Crystals that contain nitrogen compared by longitudinal speed of sound, bulk modulus, transverse speed of sound and formation energy

We ran PET-OMAD-S calculations in UPET for 14 crystals that contain nitrogen, and the table gives their longitudinal speed of sound, bulk modulus, transverse speed of sound and formation energy.

```
crystal              longitudinal speed of sound (km/s)  bulk modulus (GPa)  transverse speed of sound (km/s)  formation energy (eV/atom)
TaNbVN3 (Amm2)                                     7.54                 307                               4.5                     -1.3252
Mg4HfN4 (P-43m)                                    6.96                 133                               3.9                     -0.8374
Ga4In3As5N2 (R3m)                                  4.15                  71                               1.9                     -0.0647
InN (rock salt)                                    5.99                 172                               3.4                      0.1473
ZrTiTa2N4 (Pmm2)                                   6.60                 275                               3.7                     -1.6215
ZrHfNbN3 (Imm2)                                    6.69                 260                               3.7                     -1.7129
ScAlGa2N4 (P3m1)                                   7.68                 172                               4.1                     -1.0731
Al2In3BN6 (P31m)                                   6.91                 169                               3.7                     -0.4252
Hf6Al2CN (C2/m)                                    4.60                 134                               2.7                     -0.8420
Al2GaSb2N (Imm2)                                   4.88                  69                               2.7                     -0.2000
GaBN2 (P3m1)                                       8.86                 241                               4.9                     -0.5802
ZrHfTi2Nb2N6 (P3m1)                                7.36                 271                               4.1                     -1.6863
HfWN2 (Cm)                                         5.86                 289                               3.4                     -0.9831
Al4Ga4P7N (Cm)                                     6.57                  86                               3.7                     -0.4493
```

GaBN2 tops the table in longitudinal speed of sound with 8.86 km/s, while Ga4In3As5N2 comes last with 4.15 km/s. The longitudinal speed of sound and the transverse speed of sound tend to rise together: a higher longitudinal speed of sound usually comes with a higher transverse speed of sound. The tendency does not hold for ScAlGa2N4 and TaNbVN3. The longitudinal speed of sound of ScAlGa2N4 is higher, at 7.68 km/s against 7.54 km/s, but its transverse speed of sound is lower: 4.1 km/s against 4.5 km/s.